This page collects the band gaps of 20 crystals that contain selenium, as calculated with PBE in FLEUR. The mean atomic mass depends only on the formula, so it is not an outcome of the calculations.

\begin{tabular}{lrrr}
\hline
crystal & structure & mean atomic mass (u) & band gap (eV) \\
\hline
Co2SeS & P-6m2 & 57 & 0.000 \\
CaSe & rock salt & 60 & 2.090 \\
Mg2Zn2TeSe2S & Fmm2 & 62 & 1.683 \\
CrSe & NiAs type & 65 & 0.000 \\
NaYSe2 & R-3m & 67 & 1.879 \\
Cr2Se3 & R-3 & 68 & 0.000 \\
Be2Cd2TeSe3 & Pmm2 & 76 & 0.826 \\
Y2ZnSe4 & spinel & 80 & 0.249 \\
Ge4SnSe5 & I4/mmm & 80 & 0.000 \\
ZrSe2 & P4\_2/nmc & 83 & 0.467 \\
ZnCdSe2 & R3m & 84 & 0.605 \\
GaAgTeSe & P4/mmm & 96 & 0.000 \\
HfSe2 & I4\_1/amd & 112 & 0.212 \\
Hg5SeS4 & Immm & 121 & 0.000 \\
TlBiSeO & P4/mmm & 127 & 0.000 \\
SnBi2Se3 & Immm & 129 & 0.000 \\
LaCeTa2Se2 & P4mm & 133 & 0.000 \\
HgPb3Se4 & R-3m & 142 & 0.400 \\
Pb2TeSe & R-3m & 155 & 0.620 \\
Pb4Te3Se & R-3m & 161 & 0.712 \\
\hline
\end{tabular}

The table shows no clear relationship between the band gap and the mean atomic mass. Measured band gaps are usually larger than those calculated with PBE.